### Minimum direct gap and ionisation energy in a set of single layers

All 7 single layers in the table were run with WC in PySCF, and the columns give minimum direct gap and ionisation energy. All calculations start from structures already relaxed with PBE+D3(BJ).

```
crystal  minimum direct gap (eV)  ionisation energy (eV)
MoS2                         1.8                     6.0
MoSe2                        1.6                     5.4
TiSe2                        0.8                     6.1
PtSnS4                       1.8                     6.1
PtSe2                        1.6                     5.7
PtSnSe4                      1.3                     5.4
WSe2                         1.7                     5.1
```

In this table, ionisation energy and minimum direct gap don't appear to be related in any clear way.